### Crystals of space group P4/mmm: density of states near the Fermi level and mean nearest-neighbour distance

The following table covers 14 crystals of space group P4/mmm. Their density of states near the Fermi level and mean nearest-neighbour distance are not measured values but results of PBE calculations that I carried out with Quantum ESPRESSO.

```
crystal    DOS within 0.2 eV of the Fermi level (states/eV per atom)  mean nearest-neighbour distance (Å)
Mn2FeNi                                                        1.412                               2.4503
Ti2CuAg                                                        1.351                               2.7220
HfV3                                                           1.549                               2.6633
MnCrSe2                                                        0.470                               2.6771
YMn2Ge2C                                                       0.636                               2.2534
RbWAs2F                                                        0.580                               2.5567
TaPb2BiO6                                                      0.162                               2.2418
CaCuO2                                                         0.181                               2.0826
Mn2Cr2C                                                        1.143                               2.0218
RbRu2BiO6                                                      0.491                               2.1248
CuAu                                                           0.298                               2.7372
BaSrTi2S6                                                      0.251                               2.5930
TiNbN2                                                         0.476                               2.1625
Ba2ZrTaO6                                                      0.199                               2.2426
```

The density of states near the Fermi level ranges from 0.162 states/eV per atom for TaPb2BiO6 to 1.549 states/eV per atom for HfV3. Sorting the crystals by density of states near the Fermi level does not bring their mean nearest-neighbour distances into any recognizable pattern. The mean density of states near the Fermi level is 0.258 states/eV per atom for the 4 crystals that contain oxygen and 0.817 states/eV per atom for the others.